This table holds calculated volume per atom, formation energy, minimum direct gap and density for 13 crystals that contain sulfur. I ran the calculations in the unnamed plane-wave code at the r2SCAN level.

| crystal | structure | volume per atom (Å³) | formation energy (eV/atom) | minimum direct gap (eV) | density (g/cm³) |
|---|---|---|---|---|---|
| Sc2GeTe2S2 | I-4m2 | 25.23 | -1.15 | 0.6 | 4.530 |
| Na4SeSO8 | F222 | 13.16 | -1.73 | 4.7 | 2.984 |
| SnPb4Te2S3 | I4mm | 29.58 | -0.52 | 0.2 | 7.292 |
| MgZn5Te5S | P3m1 | 27.85 | -0.66 | 1.1 | 5.075 |
| Mg6Se5S | R3 | 25.66 | -1.50 | 3.4 | 3.089 |
| MgGeS3 | R-3 | 19.04 | -0.77 | 1.4 | 3.369 |
| FeTeS | Pmn2_1 | 17.27 | -0.21 | 0.9 | 6.906 |
| Cd5Te2SeS2 | R3m | 29.83 | -0.67 | 0.4 | 5.346 |
| Cd3Te2S | P3m1 | 31.78 | -0.61 | 0.6 | 5.439 |
| MgCdS2 | P4/mmm | 19.14 | -1.19 | 2.0 | 4.355 |
| Ga2Cu2Te3S | C2 | 24.91 | -0.41 | 0.8 | 5.678 |
| Zn6Te3SeS2 | P31m | 24.50 | -0.69 | 0.8 | 5.186 |
| K2Na2H4SeS3 | Cm | 21.05 | -0.82 | 3.5 | 1.994 |

- The minimum direct gap of Na4SeSO8, 4.7 eV, is the largest in the table, and that of SnPb4Te2S3, 0.2 eV, is the smallest.
- The density and the minimum direct gap tend to move in opposite directions, with some exceptions.
- I note FeTeS and Sc2GeTe2S2 as one departure from the rule. The density of FeTeS (6.906 g/cm³) is higher than that of Sc2GeTe2S2 (4.530 g/cm³), and still its minimum direct gap, 0.9 eV, is larger than 0.6 eV.
- For the crystals that contain tellurium, 8 in all, the minimum direct gap averages 0.7 eV, while the others average 3.0 eV.